# Debye temperature, longitudinal speed of sound and volume per atom of crystals that contain cobalt, calculated values

The table lists 12 crystals that contain cobalt. For each, the Debye temperature, longitudinal speed of sound and volume per atom come from LDA calculations run in CP2K 2026.2.

| crystal | elastic Debye temperature (K) | longitudinal speed of sound (km/s) | volume per atom (Å³) |
|---|---|---|---|
| Co2NiTe4 (spinel) | 286.97 | 4.532 | 20.3 |
| CdCoSb2S2 (Pm) | 285.06 | 4.566 | 20.0 |
| CoBi (NiAs type) | 285.61 | 4.121 | 17.9 |
| ZrTiCo2As2 (P-4m2) | 481.98 | 6.410 | 14.7 |
| TiCoAs (half-Heusler) | 516.33 | 6.722 | 13.8 |
| Al2Co (CdI2 type) | 513.27 | 6.636 | 12.8 |
| MnCoS (half-Heusler) | 265.20 | 5.621 | 12.4 |
| CoSi2 (fluorite) | 551.97 | 7.581 | 12.2 |
| VCo2Si2 (I4/mmm) | 534.72 | 7.156 | 11.7 |
| GaCo (CsCl type) | 419.80 | 5.772 | 11.2 |
| AlCo (CsCl type) | 662.74 | 7.605 | 10.8 |
| FeCo (WC type) | 640.30 | 7.472 | 9.6 |

Of the crystals in the table, AlCo has the highest longitudinal speed of sound, 7.605 km/s, and CoBi the lowest longitudinal speed of sound, 4.121 km/s. In most cases, the crystal with the higher Debye temperature also has the higher longitudinal speed of sound. An exception is Co2NiTe4: its Debye temperature is higher than that of MnCoS (286.97 K against 265.20 K), yet its longitudinal speed of sound is lower (4.532 km/s against 5.621 km/s).